For this sheet I ran PBEsol calculations in VASP on 11 crystals of three elements. The table gives the resulting density and mean nearest-neighbour distance.

| crystal | structure | density (g/cm³) | mean nearest-neighbour distance (Å) |
|---|---|---|---|
| LaScIn6 | P4/mmm | 7.52 | 3.1761 |
| K2PdCl4 | I4/mmm | 2.96 | 2.6186 |
| Al2CoPt | Pmc2_1 | 9.49 | 2.4367 |
| Zr3Ti4N7 | C2/m | 6.39 | 2.1388 |
| SiGe6Sn | R3m | 5.07 | 2.4557 |
| HfTiO2 | R-3m | 10.26 | 2.1736 |
| Mo2P2O | R-3m | 5.06 | 2.0747 |
| LiLaSb2 | P4/nmm | 6.31 | 2.9760 |
| CaZnO2 | P4/mmm | 4.86 | 2.2621 |
| Lu2MgO4 | I4/mmm | 9.10 | 1.9965 |
| LiMg2Ag3 | P-3m1 | 6.19 | 2.7767 |

The density and the mean nearest-neighbour distance do not appear to be related in any clear way here. For Zr3Ti4N7 the density is 6.39 g/cm³, for LiLaSb2 it is 6.31 g/cm³, nearly the same value. The mean nearest-neighbour distance, in contrast, is 2.1388 Å for Zr3Ti4N7 and 2.9760 Å for LiLaSb2. I find the highest density for HfTiO2 (10.26 g/cm³) and the lowest for K2PdCl4 (2.96 g/cm³).